For 19 crystals that contain hydrogen, we calculated the Poisson's ratio, elastic constant C13 and shear modulus with PET-MAD-S 1.6 in UPET, and the results are collected in the table below.

| crystal | structure | Poisson's ratio | C13 (GPa) | shear modulus (GPa) |
|---|---|---|---|---|
| YGaAg2H8 | I-4 | 0.35 | 42.43 | 16.25 |
| Cs3HBr2 | P-6m2 | 0.33 | 7.46 | 4.16 |
| CuH2 | rutile | 0.35 | 89.25 | 31.27 |
| KHBr2 | I4/mcm | 0.26 | 7.17 | 7.99 |
| Sr2BiH | P4/mmm | 0.18 | 12.45 | 25.01 |
| Na2HCl | R-3m | 0.24 | 10.84 | 13.83 |
| ZrHfH4 | R-3m | 0.39 | 69.24 | 25.26 |
| Li4AsH | I4_1/a | 0.27 | 15.84 | 15.01 |
| LiGaPdH6 | P-31c | 0.29 | 32.88 | 28.91 |
| Na3SiH7 | P4/mbm | 0.29 | 15.65 | 13.57 |
| K2SnPbH6 | P4/mmm | 0.27 | 6.12 | 14.05 |
| LiAgH3 | R3c | 0.29 | 33.87 | 23.45 |
| TiV2H4 | I4_1/a | 0.35 | 93.55 | 47.61 |
| Rb3SiH7 | P4/mbm | 0.29 | 7.72 | 8.60 |
| BaPH | R3m | 0.25 | 23.45 | 21.70 |
| MgH2 | rutile | 0.22 | 31.17 | 35.29 |
| Li4PH | I4_1/a | 0.18 | 12.47 | 22.34 |
| CaMgHN | I-4m2 | 0.20 | 31.33 | 54.53 |
| Cs2HF | R-3m | 0.26 | 11.75 | 8.84 |

TiV2H4 shows the highest elastic constant C13 in the set, 93.55 GPa, and K2SnPbH6 the lowest, 6.12 GPa. There is a clear tendency for the shear modulus to be higher in crystals whose elastic constant C13 is higher. One departure from this trend involves YGaAg2H8 and Sr2BiH: although the elastic constant C13 of YGaAg2H8 is higher (42.43 GPa versus 12.45 GPa), its shear modulus, 16.25 GPa, is lower than that of Sr2BiH, 25.01 GPa.